# Point defects in crystals that contain sulfur compared by outward shift of the neighbours and maximum shift of a host atom

The table below lists the outward shift of the neighbours and maximum shift of a host atom of 18 point defects in crystals that contain sulfur, all calculated with SevenNet-l3i5 in SevenNet 0.13.0.

| crystal | crystal structure | defect | mean outward shift of neighbours (Å) | max. shift of a host atom (Å) |
|---|---|---|---|---|
| Zn4TeSeS2 | R3m | S vacancy (site 2 of 2), cell of 31 atoms | −0.015 | 0.873 |
| GaS | – | Ga vacancy, sheet, cell of 35 atoms | −0.016 | 0.691 |
| KYSO | Pmm2 | Y-on-K antisite, cell of 32 atoms | −0.476 | 0.576 |
| NiS | R3m | Ni-on-S antisite, cell of 30 atoms | −0.126 | 0.516 |
| Zn4S3O | P-43m | Zn vacancy, cell of 31 atoms | 0.028 | 0.468 |
| Ba3Se2S | P-6m2 | Ba vacancy (site 2 of 4), cell of 35 atoms | 0.152 | 0.466 |
| MgS | wurtzite | Mg vacancy, cell of 35 atoms | 0.076 | 0.322 |
| Be4CdSe2S3 | R3m | Be-on-S antisite (site 1 of 3), cell of 40 atoms | 0.146 | 0.195 |
| MgZn3HgS5 | R3m | Hg-on-Zn antisite (site 1 of 3), cell of 30 atoms | 0.177 | 0.184 |
| CoS2 | Pa-3 | S vacancy, cell of 23 atoms | 0.107 | 0.181 |
| Cr2CuS4 | spinel | Cr vacancy, cell of 27 atoms | 0.084 | 0.124 |
| TaS2 | – | S vacancy, sheet, cell of 35 atoms | 0.109 | 0.123 |
| CdS | wurtzite | Cd vacancy, cell of 35 atoms | −0.087 | 0.109 |
| TaBiSN2 | P-6m2 | S vacancy (6-fold site), cell of 29 atoms | 0.055 | 0.100 |
| ZnCu2PbS4 | I-4 | Zn vacancy, cell of 31 atoms | −0.020 | 0.099 |
| ZnS | wurtzite | Zn vacancy, cell of 35 atoms | −0.081 | 0.089 |
| PbS | rock salt | Pb vacancy, cell of 31 atoms | 0.086 | 0.086 |
| Ga2SeS | – | S-on-Se antisite, sheet, cell of 36 atoms | −0.051 | 0.066 |

The maximum shift of a host atom is largest for the S vacancy in Zn4TeSeS2, at 0.873 Å, and smallest for the S-on-Se antisite in Ga2SeS, at 0.066 Å. The maximum shift of a host atom does not follow the outward shift of the neighbours in any recognisable way in this set.